**Calculated volume per atom, lattice parameter b and lattice parameter c for crystals of space group Cmm2 that contain nickel**

For 8 crystals of space group Cmm2 that contain nickel, the volume per atom, lattice parameter b and lattice parameter c were calculated with MACE-MPA-0 using MACE, and the results are collected in the table below.

```
crystal      volume per atom (Å³)   b (Å)  c (Å)
Fe3Co2Ni2W                   11.7  7.2322   5.09
ZrCo5NiSi6                   12.1  8.4414   7.57
ZrCo3Ni3Si6                  12.1  8.4603   7.60
ZrCoNi5Si6                   12.2  8.5074   7.63
FeCo2Ni2W3                   12.6  7.4105   5.23
HfCo5NiGe6                   13.4  8.8041   7.72
Ni3Pt5                       14.1  7.6315   5.45
SrCaZn5Ni5                   16.0  9.0404   7.97
```

Of the crystals listed, SrCaZn5Ni5 has the largest lattice parameter c, at 7.97 Å, and Fe3Co2Ni2W the smallest lattice parameter c, at 5.09 Å. Whether the crystals are listed by lattice parameter b or by lattice parameter c, they appear in identical order. Splitting the table, the 3 entries that contain zirconium average 7.60 Å in lattice parameter c, compared with 6.29 Å for the others.